Crystals that contain zinc: bulk modulus, volume per atom and formation energy

Below are the bulk modulus, volume per atom and formation energy for 9 crystals that contain zinc. I computed every value with PBE+D3 in SIESTA 5.4.2.

```
crystal             bulk modulus (GPa)  volume per atom (Å³)  formation energy (eV/atom)
MgZnPF (P-6m2)                      77                 17.55                     -1.3612
Zn2TeSe (P3m1)                      50                 26.42                     -0.4007
MgZnAl4O8 (F-43m)                  184                  9.70                     -2.9113
K4ZnAsP (R3m)                       18                 35.07                     -0.4704
MgZnSe2 (R3m)                       57                 24.83                     -0.9526
Zn4TeSe3 (P-43m)                    61                 24.04                     -0.5324
ZnO (wurtzite)                     155                 12.27                     -1.4877
ZnHg2Te3 (Imm2)                     44                 33.18                     -0.2068
Ba2ZnHgO4 (P4/mmm)                  52                 18.90                     -1.8689
```

- I see a tendency for the volume per atom to be smaller where the bulk modulus is higher.
- MgZnSe2 and Ba2ZnHgO4 do not fit the trend: bulk modulus 57 GPa against 52 GPa, yet volume per atom 24.83 Å³ against 18.90 Å³, so the volume per atom of MgZnSe2 is larger.
- The bulk modulus of MgZnAl4O8, 184 GPa, is the highest bulk modulus here, while that of K4ZnAsP, 18 GPa, is the lowest bulk modulus.
- I split the table: the 3 crystals that contain oxygen average 130 GPa in bulk modulus, the remaining ones 51 GPa.